Here are density and mean nearest-neighbour distance for 14 crystals of four elements. None of these are measured. They were calculated with PET-OMAD-S in UPET 0.3.1. The mean atomic mass is not a calculated result. It follows from the formula.

```
crystal	mean atomic mass (u)	density (g/cm³)	mean nearest-neighbour distance (Å)
V2AlGaO8 (P-1)	27	4.76	1.790
BaCaGa4O8 (Imm2)	42	5.00	1.947
ZrHfNb2O8 (P2/m)	49	7.77	2.147
Mg3CdSe2S2 (Cmm2)	51	3.41	2.495
Ba2TiSnO6 (P4mm)	54	6.64	2.130
Si5Ge4Pb3C4 (Pm)	69	6.54	2.135
Zn2CdSe2S (I-4m2)	72	5.21	2.427
GaSb2AsP2 (I-4m2)	75	4.87	2.520
Al7InSb7As (Cm)	77	4.42	2.612
Nb3VFe4Sb4 (P-43m)	87	8.61	2.526
HfTaPb2O6 (P4/mmm)	87	10.68	2.188
TaNbIn2Fe4 (R-3m)	91	10.89	2.618
Sn6Te3SeS2 (Pmmm)	103	6.10	3.015
BaHfIr6Si4 (P6/mmm)	132	13.52	2.536
```

The largest mean nearest-neighbour distance in the table belongs to Sn6Te3SeS2. The smallest belongs to V2AlGaO8. There is a tendency here. A higher mean atomic mass mostly means a larger mean nearest-neighbour distance. Compare HfTaPb2O6 with GaSb2AsP2. HfTaPb2O6 has the higher mean atomic mass: 87 u against 75 u. Its mean nearest-neighbour distance is smaller, though: 2.188 Å against 2.520 Å.